Table of elastic constant C12, elastic constant C44, volume per atom and elastic constant C11 for crystals that contain gallium

The table lists the elastic constant C12, elastic constant C44, volume per atom and elastic constant C11 of 14 crystals that contain gallium, calculated with PBEsol in the unnamed plane-wave code.

```
crystal	structure	C12 (GPa)	C44 (GPa)	volume per atom (Å³)	C11 (GPa)
ScGaAs2O8	P-4	-4	8.16	18.507	38
Ga3In2Sb5	I-4m2	22	32.10	30.913	84
GaIn3As2N2	P-4m2	81	34.87	19.873	110
Ga3In2P5	R3m	46	36.28	22.180	136
AlGaS3	R3c	77	36.95	17.499	171
Al2GaAs2P	P3m1	48	37.74	21.954	142
Al5GaAs3P3	P3m1	50	38.03	21.572	144
LiGaO2	P4_12_12	68	45.84	11.200	119
ZnGaIn3CdO8	R3m	119	48.90	12.688	232
GaIn5N6	P31m	110	53.05	14.714	229
GaCu2BS4	I-42m	86	62.16	15.907	147
LuGaIn2O6	P-6m2	163	64.21	12.764	246
GaBP2	P-4m2	36	100.53	15.471	233
ScAl2GaO6	R3	174	102.72	9.566	389
```

Volume per atom and elastic constant C44 mostly move in opposite directions here. GaBP2 runs against this: its volume per atom is larger than that of LiGaO2 (15.471 Å³ against 11.200 Å³), but its elastic constant C44 is higher (100.53 GPa against 45.84 GPa). Likewise, Ga3In2P5 has a larger volume per atom than ScGaAs2O8 (22.180 Å³ against 18.507 Å³), while its elastic constant C44 is higher: 36.28 GPa against 8.16 GPa. The volume per atom ranges from 9.566 Å³ for ScAl2GaO6 to 30.913 Å³ for Ga3In2Sb5.